## Results for films with (11-20) faces that contain tellurium: band gap, ionisation energy and electron affinity

We have now completed HSE06@PBE calculations in GPAW 26.7.0 for 13 films with (11-20) faces that contain tellurium, and the table below gives the resulting band gap, ionisation energy and electron affinity for each of them. We took the crystal structures as relaxed earlier with r2SCAN.

```
crystal            crystal structure    film  band gap (eV)  ionisation energy (eV)  electron affinity (eV)
YTeCl(11-20)                  P6_3mc   8.5 Å           2.78                     5.8                   3.013
MgHgTe2(11-20)                   R3m   9.2 Å           1.98                     5.8                   3.803
ZnCdTeSe(11-20)                  R3m   6.4 Å           2.31                     6.0                   3.654
ZnCdTe2(11-20)                  P3m1   8.8 Å           2.50                     5.8                   3.347
Cd2TeSe(11-20)                  P3m1   8.9 Å           2.17                     6.0                   3.873
CdPbTeS(11-20)                   R3m   6.3 Å           2.50                     5.4                   2.952
GeSn2Te2Se(11-20)               P3m1   6.4 Å           0.88                     4.9                   4.042
Zn2TeSe(11-20)                  P3m1   4.2 Å           3.60                     6.4                   2.801
ZnCdHgTe3(11-20)                P3m1   4.5 Å           2.49                     5.7                   3.251
MgZnTe2(11-20)                  P3m1   8.8 Å           3.02                     6.1                   3.052
ZnCd2TeSe2(11-20)               P3m1   8.8 Å           2.16                     6.1                   3.909
GeTe(11-20)                      R3m  10.4 Å           1.02                     5.0                   3.982
MgHgTeSe(11-20)                  R3m   8.9 Å           2.15                     5.9                   3.770
```

The electron affinity ranges from 2.801 eV for Zn2TeSe(11-20) up to 4.042 eV for GeSn2Te2Se(11-20). In most cases, the crystals whose electron affinity is larger are those whose band gap is smaller. Against this trend, Cd2TeSe(11-20) combines a larger electron affinity than MgHgTeSe(11-20) (3.873 eV versus 3.770 eV) with a band gap that is larger (2.17 eV versus 2.15 eV).